### Calculated formation energy and volume per atom of crystals of space group C2/m

The following table gives calculated values of formation energy and volume per atom for 15 crystals of space group C2/m. The calculations were carried out in MACE at the MACE-MPA-0 level.

| crystal | formation energy (eV/atom) | volume per atom (Å³) |
|---|---|---|
| Cs4NbBiBr4Cl8 | −1.63 | 40.621 |
| CdPb3Te4 | −0.40 | 33.593 |
| Pb3TeSe2 | −0.52 | 31.969 |
| AgPS3 | −0.18 | 24.735 |
| Li2YScS4 | −1.81 | 19.267 |
| Co3Bi2S2 | −0.24 | 18.076 |
| AgAu5 | −0.02 | 18.036 |
| Al6Au5Pd | −0.39 | 16.968 |
| TiNbMo2 | −0.08 | 16.433 |
| Y2Ti2O7 | −3.50 | 15.253 |
| Ga4Ni3 | −0.29 | 15.054 |
| Pd2Rh | 0.07 | 14.986 |
| HfO2 | −3.69 | 14.782 |
| Co2NiSi6 | −0.47 | 13.075 |
| Ti2CrN3 | −1.32 | 9.088 |

Comparing the volume per atom with the formation energy, we find no consistent pattern in these data. At the upper end of the volume per atom values stands Cs4NbBiBr4Cl8 with 40.621 Å³, and at the lower end stands Ti2CrN3 with 9.088 Å³. Averaged over the 3 crystals that contain titanium, the volume per atom comes to 13.591 Å³, compared with 21.764 Å³ for the others.